Values of volume per atom and minimum direct gap are given for 14 crystals that contain lithium. All were calculated with PBE in ABINIT.

```
crystal    structure  volume per atom (Å³)  minimum direct gap (eV)
LiH        rock salt                   8.1                     2.99
NaLi7O4        P-43m                   9.2                     4.41
Li6WO6           R-3                  10.0                     3.42
Li6TeO6          R-3                  10.2                     3.25
Li6AgBiO6       R-3m                  10.9                     0.60
LiAlH4         P-43m                  11.2                     5.31
LiSbO2          R-3m                  13.0                     1.19
LiHS            Pcca                  16.0                     3.45
Li3Sb          Fm-3m                  17.6                     2.28
Li2ScAsS4       C2/m                  18.1                     1.89
Li4BrCl3        R-3m                  18.1                     5.03
Li3Bi          Fm-3m                  19.0                     0.92
LiBr       rock salt                  20.9                     4.91
Sr2Li2AsP       Pmm2                  23.5                     0.70
```

The data give no consistent trend of minimum direct gap with volume per atom. The largest volume per atom in the table belongs to Sr2Li2AsP (23.5 Å³), the smallest volume per atom to LiH (8.1 Å³).